# Point defects in crystals that contain platinum, calculated density of states near the Fermi level and change in volume per atom

Calculations with PBEsol in Quantum ESPRESSO 7.5 gave density of states near the Fermi level and change in volume per atom for 11 point defects in crystals that contain platinum, as tabulated below.

| crystal | crystal structure | defect | DOS within 0.4 eV of the Fermi level (states/eV per atom) | change in volume (%) |
|---|---|---|---|---|
| AuPt3 | Cmmm | Ag-doped, cell of 32 atoms | 1.1 | −0.152 |
| PtSn2 | fluorite | Ga-doped, cell of 24 atoms | 0.3 | −1.484 |
| Pt3Rh | P4/mmm | Pd-doped, +2.4% biaxial strain in the (001) plane, cell of 32 atoms | 1.6 | −0.099 |
| Co2Pt | CdI2 type | 11.1% Cu | 1.0 | −1.239 |
| Ti3Pt | Pm-3n | Hf-doped, cell of 32 atoms | 1.1 | 1.020 |
| Cu5Pt | P-3m1 | 20% Fe | 0.8 | −1.931 |
| PtRu3 | P-6m2 | 16.7% Ag, −1% biaxial strain in the (0001) plane | 1.1 | 2.736 |
| Pt2SiGe | Pm | 25% Al | 0.2 | 0.131 |
| HgPtSn | half-Heusler | Zn-doped, cell of 24 atoms | 0.4 | 0.337 |
| ZrTiPt6 | P6_3/mmc | Sc-doped, cell of 32 atoms | 0.4 | 0.523 |
| LaPt5 | P6/mmm | 25% Ba | 0.7 | 0.888 |

Change in volume per atom does not follow density of states near the Fermi level in any clear way across this table. Values of density of states near the Fermi level range from 0.2 states/eV per atom for Pt2SiGe with 25% Al to 1.6 states/eV per atom for Pd-doped Pt3Rh.